**Calculated minimum direct gaps across crystals that contain bromine**

Calculations with PBEsol+D3(BJ) in GPAW supply the minimum direct gaps of 11 crystals that contain bromine, which the following table sets side by side. All calculations start from crystal structures that PBE+D3(BJ) has already relaxed. One column, the mean atomic mass, stands apart: the formula determines it, not the calculations.

\begin{tabular}{lrr}
\hline
crystal & minimum direct gap (eV) & mean atomic mass (u) \\
\hline
Mg2BrCl3 (C2/m) & 5.02 & 39 \\
AlCuBr2Cl2 (Cm) & 1.51 & 54 \\
BeBr2 (Ibam) & 5.34 & 56 \\
AlBr3 (C2/m) & 3.69 & 67 \\
MgZnBr4 (C2/m) & 3.35 & 68 \\
NaGaBr4 (Cmcm) & 3.39 & 69 \\
MgGeBr6 (R3) & 1.37 & 72 \\
SbBrO (Pnma) & 2.32 & 73 \\
GaCuBr4 (P2/m) & 0.29 & 75 \\
LiBiBr4 (C2/m) & 2.46 & 89 \\
SbSeBr (Pnma) & 1.37 & 94 \\
\hline
\end{tabular}

Sort the crystals by minimum direct gap, and their mean atomic masses mostly run the other way. Compare NaGaBr4 with AlCuBr2Cl2. The minimum direct gap is larger for NaGaBr4, 3.39 eV against 1.51 eV, and still the mean atomic mass of NaGaBr4 is higher: 69 u against 54 u. BeBr2 has the largest minimum direct gap in the table, 5.34 eV, while GaCuBr4 has the smallest, 0.29 eV.